## Calculated elastic constant C11, volume per atom and elastic constant C44 of crystals of two elements

For 10 crystals of two elements, we collect here the elastic constant C11, volume per atom and elastic constant C44 as obtained from PBEsol calculations carried out in Quantum ESPRESSO. The mean atomic mass is not a result of the calculations but follows directly from the chemical formula.

| crystal | structure | C11 (GPa) | mean atomic mass (u) | volume per atom (Å³) | C44 (GPa) |
|---|---|---|---|---|---|
| SrI2 | fluorite | 53.4 | 113.81 | 41.1 | 3.9 |
| CaSi2 | CdI2 type | 141.5 | 32.08 | 20.8 | 42.7 |
| BaH2 | fluorite | 50.8 | 46.45 | 20.4 | 19.8 |
| SrRh2 | cubic Laves | 175.5 | 97.81 | 18.5 | 50.3 |
| ScAg2 | I4/mmm | 125.5 | 86.90 | 18.0 | 56.0 |
| Ta7W | Im-3m | 307.3 | 181.31 | 17.3 | 75.6 |
| NiAu3 | Cu3Au type | 209.4 | 162.40 | 15.4 | 47.1 |
| HgF2 | fluorite | 151.6 | 79.53 | 14.2 | 6.0 |
| Ru3W | Cu3Au type | 508.3 | 121.76 | 13.9 | 249.4 |
| NaH | rock salt | 48.1 | 12.00 | 13.8 | 22.5 |

On the whole, the elastic constant C44 is higher where the elastic constant C11 is higher, although the trend is not strict. An example of an exception is provided by SrI2 and NaH. The elastic constant C11 is higher for SrI2 (53.4 GPa) than for NaH (48.1 GPa), but the elastic constant C44 is lower for SrI2, at 3.9 GPa against 22.5 GPa. In terms of elastic constant C44, the table spans from SrI2, at 3.9 GPa, up to Ru3W, at 249.4 GPa.